Listed below are 10 crystals that contain iridium and their elastic constant C44 and transverse speed of sound, each computed in the unnamed plane-wave code with r2SCAN.

```
crystal	structure	C44 (GPa)	transverse speed of sound (km/s)
IrP3	Im-3	125.43	4.187
Al4GaIr5	P4/mmm	125.24	2.747
Co3IrSi4	R3	106.50	3.509
Ta2IrW	P4/mmm	96.00	2.220
IrPb	NiAs type	82.58	1.814
CuIr2	I4/mcm	77.99	1.805
CoNi2IrSi8	R-3m	66.66	3.434
Ir2Sb	antifluorite	64.91	2.147
IrBi3	Im-3	39.17	1.990
LaIrGe	I4_1md	19.03	1.677
```

The lowest transverse speed of sound was calculated for LaIrGe, 1.677 km/s, whereas IrP3 reaches the highest transverse speed of sound in the set, 4.187 km/s. The elastic constants C44 roughly follow the transverse speeds of sound, with the higher elastic constants C44 found mostly among the crystals of higher transverse speed of sound. This does not hold for CoNi2IrSi8 compared with Ta2IrW. With a higher transverse speed of sound, 3.434 km/s versus 2.220 km/s, CoNi2IrSi8 nonetheless has a lower elastic constant C44, 66.66 GPa versus 96.00 GPa.